Using PBEsol as implemented in VASP, the densities were calculated for 16 crystals that contain hafnium. The results are shown below. The mean atomic mass in the table is simply derived from the formula of each crystal.

```
crystal       structure  density (g/cm³)  mean atomic mass (u)
Li2HfVO4         P4/mmm              7.0                    38
SrHfTiSnO6        F-43m              6.9                    53
Zr7HfN8            P2/m              8.2                    58
Hf3VO8             Immm              8.5                    60
ZrHfNb4C2N4        C2/m              9.0                    60
Hf2TiNb2N5         Immm             10.3                    66
Hf2AlC3           P-3m1             10.1                    70
ZrHfNb2Si4         Pmm2              7.1                    71
YHfN2              R-3m              9.8                    74
YHfN2            P4/mmm              9.7                    74
ZrHf2CN2         I4/mmm             11.5                    81
ZrHf4Ta5Si6          P3             11.5                   117
Zr3Hf3AlSn           R3              9.5                   119
HfNi2W             Pmmm             14.3                   120
HfRu3        Cu3Au type             13.5                   120
Hf3Ti        Cu3Au type             12.0                   146
```

Of the crystals in the table, HfNi2W has the highest density, 14.3 g/cm³, and SrHfTiSnO6 the lowest, 6.9 g/cm³. On the whole, a higher density goes with a higher mean atomic mass in this table. A case that runs against it is Hf2TiNb2N5, whose density of 10.3 g/cm³ exceeds the 9.5 g/cm³ of Zr3Hf3AlSn, while its mean atomic mass of 66 u is lower than the value for Zr3Hf3AlSn, 119 u. Although the atoms of Zr3Hf3AlSn are heavier, it is the less dense of the two. The reason is that they take up more room: 20.8 Å³ per atom against 10.6 Å³ for Hf2TiNb2N5. We see the same departure from the trend for ZrHfNb4C2N4 and ZrHfNb2Si4. Although ZrHfNb4C2N4 has a higher density than ZrHfNb2Si4 (9.0 g/cm³ versus 7.1 g/cm³), its mean atomic mass (60 u) is lower than that of ZrHfNb2Si4 (71 u). For ZrHfNb2Si4, the heavier atoms would by themselves raise the density. Each atom, however, occupies more room than in ZrHfNb4C2N4 (16.5 Å³ against 11.1 Å³), and this is why ZrHfNb2Si4 ends up the less dense of the two. Averaged over the 3 crystals that contain oxygen, the density is 7.5 g/cm³, against 10.5 g/cm³ for the remaining crystals.